### Computed values for films with (11-20) faces: band gap, electron affinity and ionisation energy

The table lists the band gap, electron affinity and ionisation energy of 8 films with (11-20) faces. The values were calculated with HSE06@PBE in GPAW. All structures were first relaxed with PBEsol. The values were then calculated on these structures.

```
crystal         crystal structure             film  band gap (eV)  electron affinity (eV)  ionisation energy (eV)
Si5Ge(11-20)                 P3m1  7.7 Å, H-capped            1.8                     3.2                   5.082
MgZnO2(11-20)                 R3m            6.5 Å            3.8                     3.3                   7.066
GaAlP2(11-20)                 R3m            3.9 Å            2.8                     3.5                   6.280
GaInP2(11-20)                P3m1            4.0 Å            2.6                     3.5                   6.136
AlGa2N3(11-20)               P3m1            4.7 Å            2.6                     3.8                   6.335
InAlN2(11-20)                P3m1            5.0 Å            1.8                     4.2                   5.968
InAgO2(11-20)                R-3m            9.9 Å            1.6                     4.5                   6.094
Ga2InP3(11-20)               P3m1            5.9 Å            1.1                     4.6                   5.764
```

- Ga2InP3(11-20) has the largest electron affinity in the table (4.6 eV). The smallest belongs to Si5Ge(11-20) (3.2 eV).
- Crystals with a larger electron affinity mostly have a smaller band gap.
- GaAlP2(11-20) goes against this tendency when set beside Si5Ge(11-20). Its electron affinity is larger (3.5 eV against 3.2 eV). Its band gap is larger (2.8 eV against 1.8 eV).
- The mean electron affinity is 4.2 eV for the 4 crystals that contain indium. It is 3.5 eV for the rest.